Electron affinity, ionisation energy and band gap for films with (010) faces

14 films with (010) faces, each with its electron affinity, ionisation energy and band gap. The numbers come from my PBE calculations in CP2K 2026.2. I relaxed all crystal structures with PBEsol before these calculations.

| crystal | crystal structure | film | electron affinity (eV) | ionisation energy (eV) | band gap (eV) |
|---|---|---|---|---|---|
| KY2AgO4(010) | C2/m | 6.8 Å | 1.40 | 4.007 | 2.61 |
| CaH2(010) | Pnma | 5.3 Å | 1.02 | 4.347 | 3.32 |
| GeSnTe2(010) | Cm | 6.4 Å | 4.25 | 4.537 | 0.29 |
| SiGe(010) | Ama2 | 22.2 Å, H-capped | 3.87 | 4.570 | 0.70 |
| AlBN2(010) | Cm | 4.0 Å | 3.71 | 4.735 | 1.03 |
| Bi2Sb2Te5Se(010) | Cm | 8.6 Å | 4.15 | 4.751 | 0.60 |
| In6AsP5(010) | Cm | 6.3 Å | 4.69 | 5.200 | 0.51 |
| GaInN2(010) | Pmc2_1 | 5.8 Å | 4.23 | 5.219 | 0.99 |
| Al2GaAsP2(010) | Imm2 | 17.6 Å | 4.40 | 5.358 | 0.96 |
| BaSrI2F2(010) | P2_1/m | 9.1 Å | 1.70 | 5.941 | 4.25 |
| TiO2(010) | P2_1/c | 4.9 Å | 3.80 | 6.662 | 2.86 |
| Si3GeF(010) | – | 13 Å, H-capped, F at the surface | 6.40 | 7.042 | 0.64 |
| HfSnO4(010) | P2_1/m | 3.4 Å | 4.97 | 7.857 | 2.88 |
| SiGeO4(010) | Pc | 14.1 Å | 5.13 | 8.029 | 2.90 |

Crystals with a larger electron affinity mostly have a higher ionisation energy too. GeSnTe2(010) and BaSrI2F2(010) go against this. GeSnTe2(010) has the larger electron affinity (4.25 eV against 1.70 eV), yet its ionisation energy is lower: 4.537 eV against 5.941 eV.